The table below lists the lattice parameter b and lattice parameter a of 9 crystals of space group Fddd that contain arsenic, all calculated with PBE in VASP 6.6.1.

```
crystal	b (Å)	a (Å)
SrCo2As4	9.700	5.677
BaMn2As4	9.913	5.814
DyNi2As4	8.999	5.587
SrFe2As4	9.631	5.711
BaNi2As4	10.310	5.720
LaCo2As4	9.513	5.601
BaCo2As4	9.943	5.748
BaFe2As4	9.863	5.790
MnSnAs	9.409	5.026
```

Crystals with a larger lattice parameter b mostly have a larger lattice parameter a as well. Compare BaNi2As4 with BaMn2As4. The lattice parameter b is larger for BaNi2As4, 10.310 Å against 9.913 Å, and still the lattice parameter a of BaNi2As4 is smaller: 5.720 Å against 5.814 Å.